We compute the minimum direct gaps of 8 crystals that contain germanium with PBE+rVV10L, using VASP, and collect the results in the table below. The crystal structures come from a prior relaxation with PBEsol. The mean atomic mass does not come from the calculations but follows directly from the formula.

| crystal | mean atomic mass (u) | minimum direct gap (eV) |
|---|---|---|
| ZrGeO4 (Pmma) | 38.0 | 2.6 |
| ZnCu2GeS4 (I-42m) | 49.2 | 0.5 |
| GeO2 (Pbcn) | 34.9 | 1.9 |
| Ti3GeO8 (P-4m2) | 28.7 | 2.4 |
| Hf3GeO8 (P-4m2) | 61.3 | 1.2 |
| Si4Ge5Sn (Cm) | 59.4 | 0.5 |
| Si2Ge (C2/m) | 42.9 | 1.0 |
| Ca2TiGeN4 (I-4) | 32.1 | 3.0 |

The minimum direct gap and the mean atomic mass run in opposite directions: where the minimum direct gap is larger, the mean atomic mass is usually lower. One exception is Hf3GeO8: its minimum direct gap is larger than that of ZnCu2GeS4 (1.2 eV against 0.5 eV), yet its mean atomic mass is higher (61.3 u against 49.2 u).